Calculated lattice parameter c and density of states near the Fermi level across crystals of space group F222 that contain germanium

For 10 crystals of space group F222 that contain germanium, the lattice parameter c and density of states near the Fermi level listed here were calculated with r2SCAN, using VASP.

| crystal | c (Å) | DOS within 0.2 eV of the Fermi level (states/eV per atom) |
|---|---|---|
| TiNbSi2Ge2 | 8.700 | 0.26 |
| TiTaSi2Ge2 | 8.671 | 0.27 |
| HfSiGe | 8.980 | 0.29 |
| TaNbGe4 | 8.871 | 0.31 |
| TiTaGe4 | 8.802 | 0.32 |
| TiVSi2Ge2 | 8.551 | 0.32 |
| TiSiGe | 8.645 | 0.34 |
| TiMoSi2Ge2 | 8.590 | 0.39 |
| TiVGe4 | 8.666 | 0.41 |
| VMoSi2Ge2 | 8.522 | 0.52 |

Between TiNbSi2Ge2 and VMoSi2Ge2 lies the full spread in density of states near the Fermi level, from 0.26 states/eV per atom to 0.52 states/eV per atom. A larger lattice parameter c is, for the most part, accompanied by a lower density of states near the Fermi level. Against this tendency, TiVGe4 has a larger lattice parameter c than TiVSi2Ge2 (8.666 Å against 8.551 Å) but a higher density of states near the Fermi level (0.41 states/eV per atom against 0.32 states/eV per atom). In the comparison of HfSiGe with TiNbSi2Ge2, the tendency is also broken. Here HfSiGe shows the larger lattice parameter c, 8.980 Å as opposed to 8.700 Å, but a density of states near the Fermi level of 0.29 states/eV per atom that is higher than the 0.26 states/eV per atom of TiNbSi2Ge2. Similar in lattice parameter c (8.671 Å and 8.666 Å), the crystals TiTaSi2Ge2 and TiVGe4 nonetheless differ markedly in density of states near the Fermi level, at 0.27 states/eV per atom and 0.41 states/eV per atom.

As with any calculations of this type, they do not establish that all of these crystals can be made, and some exist only on paper.